Minimum optical phonon frequency, maximum zone-centre phonon frequency without LO shift and volume per atom across crystals of space group P4/mmm that contain oxygen

Calculations with SevenNet-0 in SevenNet 0.13.0 supplied the minimum optical phonon frequency, maximum zone-centre phonon frequency without LO shift and volume per atom for the 8 crystals of space group P4/mmm that contain oxygen listed here. The mean atomic mass is included for reference. It depends only on the formula and not on any calculation.

| crystal | min. optical phonon at Γ (cm⁻¹) | max. phonon at Γ, no LO shift (cm⁻¹) | mean atomic mass (u) | volume per atom (Å³) |
|---|---|---|---|---|
| TaSnPb2O6 | −97 | 617 | 81 | 13.99 |
| KLaHf2O6 | −53 | 750 | 63 | 14.05 |
| BaNaTa2O6 | 88 | 659 | 62 | 13.42 |
| Sr2InAgO4 | −73 | 709 | 58 | 18.38 |
| HfTiSn2O6 | −241 | 733 | 56 | 13.33 |
| Ba3Ti2RuO9 | −209 | 585 | 50 | 13.23 |
| NaAgO | 135 | 527 | 49 | 16.26 |
| BaNaTi2O6 | −187 | 690 | 35 | 12.50 |

Among these crystals, NaAgO has the highest minimum optical phonon frequency, at 135 cm⁻¹, and HfTiSn2O6 the lowest, at −241 cm⁻¹. Crystals with a higher minimum optical phonon frequency tend, on the whole, to have a larger volume per atom as well. One departure from the rule concerns BaNaTa2O6 and Sr2InAgO4. Although BaNaTa2O6 has the higher minimum optical phonon frequency (88 cm⁻¹, compared with −73 cm⁻¹), its volume per atom of 13.42 Å³ is smaller than the 18.38 Å³ of Sr2InAgO4. The 3 crystals that contain titanium have a mean minimum optical phonon frequency of −212 cm⁻¹, the others one of 0 cm⁻¹.

Negative numbers in this table of phonon frequencies represent imaginary frequencies. Their appearance tells us that the structure is not stable as it stands. It should be kept in mind that such calculations say nothing about whether every one of these crystals can be synthesised. Some are known only as theoretical structures.